# Crystals of four elements: transverse speed of sound and elastic constant C11

Below you'll find transverse speed of sound and elastic constant C11 of 8 crystals of four elements, as calculated with PET-OMAD-S in UPET.

```
crystal	structure	transverse speed of sound (km/s)	C11 (GPa)
Ga4AsPN2	P-42m	3.52	177.7
NaAgHgTe2	P-4m2	1.37	57.1
GaAuPdSb	P3m1	1.49	123.1
LiIn3As2Se2	P-4m2	1.90	78.1
MgIn4CdS8	F-43m	2.22	84.8
CaLiAlAg	F-43m	1.70	54.6
Hf3VC2N2	P3m1	3.00	420.1
MgZnCdTe3	P6_3mc	1.70	59.7
```

- Mostly, the crystals with a higher elastic constant C11 also show a higher transverse speed of sound.
- GaAuPdSb goes against this: its elastic constant C11 is higher than that of LiIn3As2Se2 (123.1 GPa against 78.1 GPa), yet its transverse speed of sound is lower, 1.49 km/s against 1.90 km/s.
- Hf3VC2N2 has the highest elastic constant C11 here (420.1 GPa), and CaLiAlAg the lowest (54.6 GPa).